### Calculated minimum optical phonon frequency and mean nearest-neighbour distance of crystals of space group P3m1

The table below lists the minimum optical phonon frequency and mean nearest-neighbour distance of 9 crystals of space group P3m1, as calculated with MACE-MPA-0+D3(BJ) in MACE 0.3.16. Unlike the other columns, the mean atomic mass was not calculated but taken from the formula.

| crystal | min. optical phonon at Γ (cm⁻¹) | mean nearest-neighbour distance (Å) | mean atomic mass (u) |
|---|---|---|---|
| SiGe2SnO8 | −162.1 | 1.70 | 35.00 |
| HfSnSe2S2 | 15.4 | 2.60 | 86.54 |
| GaInSeS | 20.0 | 2.51 | 73.89 |
| MgZnCd2Te4 | 20.4 | 2.75 | 103.11 |
| Li4I3Cl | 22.0 | 2.58 | 55.49 |
| ZnHgSeS | 31.5 | 2.42 | 94.25 |
| Al2InSb3 | 36.3 | 2.68 | 89.01 |
| La2YScO6 | 45.8 | 2.29 | 50.77 |
| Mg2AsCl | 82.6 | 2.53 | 39.75 |

No crystal in the table exceeds MgZnCd2Te4 in mean nearest-neighbour distance, which reaches 2.75 Å there, and none falls below SiGe2SnO8, at 1.70 Å. By and large, mean atomic mass and mean nearest-neighbour distance rise together in this table, with a higher mean atomic mass usually meaning a larger mean nearest-neighbour distance. Compare ZnHgSeS with Li4I3Cl. The mean atomic mass of ZnHgSeS is 94.25 u, that of Li4I3Cl 55.49 u, and yet the mean nearest-neighbour distance of ZnHgSeS (2.42 Å) is smaller than that of Li4I3Cl (2.58 Å). In the table, a negative frequency stands for an imaginary one. An imaginary frequency shows that the structure is not stable in this form.